Point defects in crystals that contain sulfur: calculated maximum shift of a host atom and defect formation energy

The table lists the maximum shift of a host atom and defect formation energy of 17 point defects in crystals that contain sulfur. All values were calculated with PET-MAD-S 1.6 in UPET 0.3.1.

| crystal | crystal structure | defect | max. shift of a host atom (Å) | defect formation energy (eV) |
|---|---|---|---|---|
| WSn3S8 | R-3m | S interstitial, cell of 25 atoms | 1.05 | 1.201 |
| SrS2 | I4/mcm | S interstitial, cell of 25 atoms | 0.82 | 1.594 |
| Cd2SeS | P3m1 | Se vacancy (site 3 of 3), cell of 35 atoms | 0.62 | 3.031 |
| CdZnS2 | R3m | S vacancy (next to 3 Cd and 1 Zn), cell of 27 atoms | 0.60 | 2.185 |
| CuAsS | Pnma | S-on-Cu antisite, cell of 24 atoms | 0.57 | 2.248 |
| ZrSnSe2S2 | Cc | Se vacancy (next to 2 Sn and 1 Zr), cell of 23 atoms | 0.41 | 1.398 |
| Zr2HfS6 | – | S vacancy (next to 1 Hf and 2 Zr), sheet, cell of 26 atoms | 0.35 | 2.816 |
| PbS | rock salt | Li interstitial, cell of 33 atoms | 0.32 | -0.592 |
| SnPb5Se2S4 | Cmmm | Se vacancy (site 1 of 2), cell of 23 atoms | 0.24 | 2.602 |
| PtSiS | P2_13 | Si vacancy, cell of 23 atoms | 0.14 | 3.954 |
| Li3PSe2S2 | Fmm2 | S-on-Se antisite, cell of 32 atoms | 0.12 | -0.402 |
| ZnS | P6_3mc | Zn vacancy (site 2 of 2), cell of 31 atoms | 0.11 | 4.886 |
| ZnCuS2 | P3m1 | Zn-on-Cu antisite, +2% biaxial strain in the (0001) plane, cell of 36 atoms | 0.07 | -1.434 |
| KCu4S3 | P4/mmm | K vacancy, cell of 31 atoms | 0.05 | 2.640 |
| Cd5HgS6 | P3m1 | Hg-on-Cd antisite (site 3 of 5), cell of 36 atoms | 0.05 | 1.215 |
| Nb4PC2S | P-6m2 | S-on-P antisite, +2.4% biaxial strain in the (0001) plane, cell of 32 atoms | 0.03 | -0.309 |
| WMoS4 | – | W-on-Mo antisite, sheet, cell of 36 atoms | 0.01 | 0.208 |

For these crystals, the defect formation energy and the maximum shift of a host atom appear unrelated. The S interstitial in WSn3S8 and the Hg-on-Cd antisite in Cd5HgS6 are close in defect formation energy (1.201 eV, 1.215 eV). They differ clearly in maximum shift of a host atom (1.05 Å, 0.05 Å).